**Calculated effective electron mass, minimum direct gap and effective hole mass for crystals that contain oxygen**

We calculated the effective electron mass, minimum direct gap and effective hole mass of 11 crystals that contain oxygen with LDA+U. The runs were done in VASP. The table below collects the results. All structures had been relaxed with PBEsol before these calculations.

```
crystal,electron mass (mₑ),minimum direct gap (eV),hole mass (mₑ)
ZrTiSn2O6 (P4/mmm),0.2,1.54,0.4
ZrTiPb2O6 (P4/mmm),0.3,2.20,0.4
ZrTiPb2O6 (Cm),0.3,2.80,0.5
SnTeO4 (Cmmm),0.4,1.76,0.6
Sr3TeO6 (R-3),0.4,3.60,1.9
TiTeO4 (Cmmm),0.4,1.18,2.0
In2Pb3O5F2 (I4/mmm),0.5,2.08,0.8
SiCO4 (P2_1),0.6,6.23,2.5
ZnCr2O4 (I4_1/amd),0.8,2.57,2.0
GeTeO4 (Cmmm),0.9,1.66,0.6
Mg2Pt3O8 (P6_3mc),1.3,1.03,4.1
```

Among these crystals, the minimum direct gap is largest for SiCO4 (6.23 eV). It is smallest for Mg2Pt3O8 (1.03 eV). In this set, the effective electron mass does not follow the minimum direct gap in any clear way.